Surface energy, density of states near the Fermi level and mean nearest-neighbour distance calculated for films with (10-10) faces

The following table gives the surface energy, density of states near the Fermi level and mean nearest-neighbour distance of 15 films with (10-10) faces, as calculated in the unnamed code with PBE.

| crystal | crystal structure | film | surface energy (J/m²) | DOS within 0.2 eV of the Fermi level (states/eV per atom) | mean nearest-neighbour distance (Å) |
|---|---|---|---|---|---|
| Pd(10-10) | hcp | 4.8 Å | 1.285 | 1.862 | 2.70 |
| CoRh(10-10) | R-3m | 4.6 Å | 2.192 | 1.502 | 2.46 |
| TaCo2(10-10) | P6_3/mmc | 8.3 Å | 2.785 | 1.480 | 2.44 |
| TiCoSi(10-10) | P-62m | 5.2 Å | 2.844 | 1.244 | 2.41 |
| FePt(10-10) | R-3m | 6.3 Å | 1.834 | 0.975 | 2.56 |
| FePd(10-10) | R-3m | 3.9 Å | 1.613 | 0.885 | 2.50 |
| TiAgGe(10-10) | P-62m | 11.7 Å | 1.260 | 0.807 | 2.61 |
| LaInPt(10-10) | P-62m | 20.2 Å | 1.029 | 0.763 | 2.94 |
| Nb2AlC(10-10) | P6_3/mmc | 8.1 Å | 2.773 | 0.666 | 2.30 |
| Hf2InC(10-10) | P6_3/mmc | 8.6 Å | 2.298 | 0.564 | 2.45 |
| AlW2N(10-10) | P6_3/mmc | 9.8 Å | 2.074 | 0.532 | 2.24 |
| NbN(10-10) | NiAs type | 7.8 Å | 2.150 | 0.469 | 2.16 |
| Li2Ga4PtRh(10-10) | R-3m | 6.3 Å | 1.015 | 0.457 | 2.58 |
| CaAg4Bi2(10-10) | R-3m | 5.6 Å | 0.535 | 0.400 | 2.94 |
| NiPdSi(10-10) | P-62m | 21.3 Å | 1.700 | 0.294 | 2.37 |

The mean nearest-neighbour distance and the surface energy mostly move in opposite directions. A crystal with a larger mean nearest-neighbour distance usually has a lower surface energy. One exception: CoRh(10-10) has a larger mean nearest-neighbour distance than NiPdSi(10-10) (2.46 Å against 2.37 Å), while the surface energy of CoRh(10-10) is higher (2.192 J/m² against 1.700 J/m²). Another exception is TaCo2(10-10) compared with AlW2N(10-10). The mean nearest-neighbour distance of TaCo2(10-10) is larger, at 2.44 Å versus 2.24 Å, but its surface energy (2.785 J/m²) is higher than that of AlW2N(10-10) (2.074 J/m²).